### Calculated transverse speed of sound, formation energy and density, crystals that contain cobalt

The table below lists the transverse speed of sound, formation energy and density of 14 crystals that contain cobalt, all calculated with MACE-MPA-0 in MACE 0.3.16.

```
crystal       structure  transverse speed of sound (km/s)  formation energy (eV/atom)  density (g/cm³)
Al2CoRh          P4/mmm                               3.9                      -0.827             7.11
Ti3CoSi4             Pm                               3.9                      -0.585             4.71
TaAlCoRu           P4mm                               3.0                      -0.520            10.92
MnCo4W3P4            Pm                               3.1                      -0.509            11.37
MnCo2B             Pnma                               3.5                      -0.243             7.90
Co5Ru2Si2Ge2       P3m1                               2.5                      -0.183             8.21
Nb2Co7             C2/m                               3.0                      -0.120             9.00
Fe3Co2Ni6Pt          Pm                               2.9                      -0.053             9.87
NbCo4Mo            C2/m                               2.7                       0.048             9.21
Co2Ir            I4/mmm                               3.1                       0.068            13.93
CoCu5              P2/m                               2.5                       0.085             8.81
CdFeCo2          P4/mmm                               2.8                       0.131             8.77
Co3CuAg2           P3m1                               2.3                       0.275             9.21
CoAg            WC type                               2.2                       0.453             9.40
```

Crystals with a higher transverse speed of sound mostly had a lower formation energy. Co2Ir and Co5Ru2Si2Ge2 were one exception. Although Co2Ir had the higher transverse speed of sound (3.1 km/s, against 2.5 km/s for Co5Ru2Si2Ge2), its formation energy of 0.068 eV/atom was higher than the -0.183 eV/atom of Co5Ru2Si2Ge2. Not all of these crystals have necessarily been made. Some exist only on paper, and the calculations did not decide the question.